**Table of bulk modulus and Young's modulus for crystals of four elements**

We calculated the bulk modulus and Young's modulus of 16 crystals of four elements with MACE-MPA-0, using MACE. The table collects the results.

```
crystal	structure	bulk modulus (GPa)	Young's modulus (GPa)
Na6CuAgO4	R-3	41.4	30.7
AlIn2Sb2N	P3m1	51.2	37.9
KNaPd4O6	R3m	46.1	40.4
NbGaGeC	P3m1	68.5	46.9
LiAgPtSn	F-43m	88.8	49.9
GaIn3Sb3P	Pm	45.7	51.2
Ga2In2Sb3As	Pm	45.2	55.6
Al4In3As6P	Cm	68.6	74.4
Zn8SeS6O	F-43m	69.2	79.6
AlGa3Sb2P2	Amm2	63.0	83.3
NdGdV2O6	P4/mmm	186.8	125.2
PdPt7Si4Ge4	Cm	162.8	145.0
AlFeNiRu	F-43m	196.7	192.0
Cs2NbSbO6	Fm-3m	134.1	228.7
K3TaSb2O9	Cmmm	148.6	254.5
Ta5NbAs2P4	Cm	206.9	311.2
```

Crystals with a higher Young's modulus mostly have a higher bulk modulus too. LiAgPtSn and AlGa3Sb2P2 are one counterexample. The Young's modulus of AlGa3Sb2P2 (83.3 GPa) is higher than that of LiAgPtSn (49.9 GPa), but the bulk modulus of AlGa3Sb2P2 (63.0 GPa) is lower than that of LiAgPtSn (88.8 GPa). The Young's modulus ranges from 30.7 GPa for Na6CuAgO4 up to 311.2 GPa for Ta5NbAs2P4. If we group by whether the crystals contain niobium, the 3 that do average 195.6 GPa in Young's modulus, and the others 93.8 GPa.